What follows are the calculated elastic constant C13, volume per atom, maximum zone-centre phonon frequency without LO shift and elastic constant C44 of 10 crystals of space group I4/mmm. The method was MACE-MPA-0, and the program was MACE 0.3.16.

| crystal | C13 (GPa) | volume per atom (Å³) | max. phonon at Γ, no LO shift (cm⁻¹) | C44 (GPa) |
|---|---|---|---|---|
| Sc2CuO4 | 24.8 | 10.92 | 664.90 | 2 |
| ZrTa7C8 | 188.8 | 11.37 | 652.45 | 191 |
| YSc2InN4 | 110.0 | 12.71 | 542.84 | 126 |
| WSi2 | 160.9 | 13.51 | 407.29 | 186 |
| V8Au | 129.0 | 13.81 | 253.58 | 45 |
| AgW4 | 169.7 | 16.36 | 159.26 | 86 |
| LaFe2As2 | 106.4 | 17.44 | 286.89 | 45 |
| Ti4CdP4S | 38.1 | 19.28 | 337.72 | 8 |
| HoOs2Sn2 | 133.5 | 21.62 | 226.91 | 36 |
| Ge3Te2S | 12.9 | 24.81 | 159.48 | 16 |

Of all the crystals here, ZrTa7C8 has the highest elastic constant C13, at 188.8 GPa. Ge3Te2S has the lowest, at 12.9 GPa. Look down the table, and a pattern appears. A higher elastic constant C13 generally goes with a higher elastic constant C44. HoOs2Sn2 and YSc2InN4 break the pattern. The elastic constant C13 of HoOs2Sn2, 133.5 GPa, is higher than the 110.0 GPa of YSc2InN4. Even so, its elastic constant C44 is lower: 36 GPa against 126 GPa.